**Calculated distance to the site's neighbours and change in volume per atom for point defects in crystals that contain silicon**

Calculations with PET-OMAD-S in UPET provide the distance to the site's neighbours and change in volume per atom of the 10 point defects in crystals that contain silicon compiled below.

| crystal | crystal structure | defect | mean distance to neighbours (Å) | change in volume (%) |
|---|---|---|---|---|
| Si7Sn | P-43m | C-doped, cell of 32 atoms | 2.044 | -3.84 |
| SiGe4SnN8 | Pm | 12.5% S | 2.322 | 8.22 |
| CoRuSi2 | P4/mmm | As-doped, cell of 32 atoms | 2.702 | 1.55 |
| Si5Sn | P3m1 | B-doped, cell of 36 atoms | 2.229 | -2.36 |
| Si3Sn | C2/m | As-doped, cell of 32 atoms | 2.522 | -1.18 |
| Si3GeSnC3 | P3m1 | Ga-doped, cell of 32 atoms | 1.916 | 0.10 |
| NiPt3Si3Ge | Pm | In-doped, cell of 32 atoms | 2.716 | 1.81 |
| Pt4Si3Ge | Pm | 8.33% Bi, −3% biaxial strain in the (001) plane | 2.792 | 2.18 |
| Mo3Si5Ge | Fmm2 | Al-doped, cell of 27 atoms | 2.647 | 0.58 |
| NbMoSiC | P3m1 | 11.1% B | 2.247 | 0.48 |

Among the entries, the largest distance to the site's neighbours belongs to Pt4Si3Ge with 8.33% Bi, at 2.792 Å, and the smallest to Ga-doped Si3GeSnC3, at 1.916 Å. A larger change in volume per atom generally goes with a larger distance to the site's neighbours in this set. SiGe4SnN8 with 12.5% S and As-doped CoRuSi2 run counter to this trend. The change in volume per atom is 8.22 % for SiGe4SnN8 with 12.5% S and 1.55 % for As-doped CoRuSi2, whereas the distance to the site's neighbours is 2.322 Å and 2.702 Å, so that the distance to the site's neighbours of SiGe4SnN8 with 12.5% S is smaller despite its larger change in volume per atom. Averaged over the 5 crystals that contain tin, the distance to the site's neighbours is 2.207 Å. For the remaining crystals, the mean is 2.621 Å.